The table below lists the calculated effective hole mass, minimum direct gap, formation energy and effective electron mass of 15 crystals that contain gallium. All values were obtained with LDA in GPAW.

| crystal | hole mass (mₑ) | minimum direct gap (eV) | formation energy (eV/atom) | electron mass (mₑ) |
|---|---|---|---|---|
| AlGa2In2As5 (Cm) | 0.06 | 0.316 | -0.29 | 0.03 |
| AlGa6InAs8 (I-42m) | 0.09 | 0.538 | -0.31 | 0.03 |
| AlGa2P2N (I-4m2) | 0.26 | 0.630 | -0.38 | 0.16 |
| AlGaInP3 (P3m1) | 0.23 | 1.111 | -0.39 | 0.13 |
| GaInSe3 (Cm) | 0.64 | 0.558 | -0.46 | 0.18 |
| YGaP2 (P3m1) | 1.25 | 1.155 | -0.56 | 0.11 |
| AgGaS2 (I-42d) | 0.31 | 0.827 | -0.58 | 0.12 |
| Al3Ga5S8 (P3m1) | 0.49 | 1.903 | -0.82 | 0.60 |
| LuAlGa2S6 (R3) | 1.07 | 1.135 | -1.13 | 0.36 |
| GaBiSeO6 (P312) | 0.56 | 1.557 | -1.45 | 0.76 |
| GaBiSO6 (P312) | 0.61 | 2.431 | -1.57 | 0.71 |
| AlGaIn2O6 (P-6m2) | 1.81 | 2.236 | -2.32 | 0.24 |
| GaTlF4 (I-4m2) | 1.03 | 4.089 | -2.33 | 0.50 |
| KGaF4 (I-4m2) | 3.29 | 5.272 | -2.77 | 0.62 |
| Sc2GaInO6 (P-3m1) | 0.73 | 2.327 | -2.82 | 0.30 |

The minimum direct gap ranges from 0.316 eV for AlGa2In2As5 to 5.272 eV for KGaF4. A higher formation energy usually goes along with a smaller minimum direct gap, although the pattern is not strict. One departure from the rule concerns GaTlF4 and Sc2GaInO6. Although GaTlF4 has the higher formation energy (-2.33 eV/atom, compared with -2.82 eV/atom), its minimum direct gap of 4.089 eV is larger than the 2.327 eV of Sc2GaInO6.